Crystals of space group P2_1: volume per atom and lattice parameter c

For 7 crystals of space group P2_1, the volume per atom and lattice parameter c were calculated with optB88-vdW using SIESTA 5.4.2, and the results are collected below.

```
crystal     volume per atom (Å³)  c (Å)
H5C7                        9.13   9.25
Co4Si3Ge                   12.34   6.19
Ni4Si3Ge                   12.84   6.88
Pd4Si3Ge                   15.83   6.88
Pt4Si3Ge                   16.21   7.39
NiPdPt2Ge4                 16.43   7.38
Pd2Bi2TeSe                 25.34   6.73
```

In this table, the volume per atom and the lattice parameter c show no clear relation. The largest lattice parameter c belongs to H5C7, and the smallest to Co4Si3Ge. Splitting the table helps here: 4 crystals contain silicon, with a mean lattice parameter c of 6.83 Å, against 7.79 Å for the others.